## Minimum direct gap, ionisation energy and electron affinity for a set of films with (001) faces

We report calculated minimum direct gap, ionisation energy and electron affinity for 10 films with (001) faces. Calculations used SCAN in VASP 6.6.1. Crystal structures were relaxed beforehand with PBE.

```
crystal,crystal structure,film,minimum direct gap (eV),ionisation energy (eV),electron affinity (eV)
SnTe(001),rock salt,9.6 Å,0.30,4.222,3.917
PbSe(001),rock salt,9.3 Å,0.98,4.734,3.754
ZnAs(001),Pbca,11.5 Å,0.99,4.907,4.110
PbS(001),rock salt,15.0 Å,1.08,4.623,3.548
GeO2(001),P4_12_12,5.5 Å,2.29,8.501,6.207
TlI(001),rock salt,14.2 Å,2.80,5.673,2.878
MgC2(001),I4/mmm,14.1 Å,2.81,7.068,4.460
TiO2(001),Pbcn,9.9 Å,2.93,7.356,4.461
Ga2Ge2O7(001),C2/c,13.9 Å,3.14,7.756,4.624
SiO2(001),P4_12_12,7.1 Å,3.95,8.490,4.556
```

Among the listed crystals, minimum direct gap is largest for SiO2(001) (3.95 eV) and smallest for SnTe(001) (0.30 eV). Crystals with a higher ionisation energy tend to have a larger minimum direct gap. Compared with TiO2(001), GeO2(001) has a higher ionisation energy (8.501 eV against 7.356 eV), while its minimum direct gap is smaller (2.29 eV against 2.93 eV). Despite similar ionisation energy (8.501 eV for GeO2(001), 8.490 eV for SiO2(001)), the minimum direct gap differs markedly: 2.29 eV against 3.95 eV. The 4 crystals that contain oxygen have a mean minimum direct gap of 3.08 eV, against 1.49 eV for the remainder.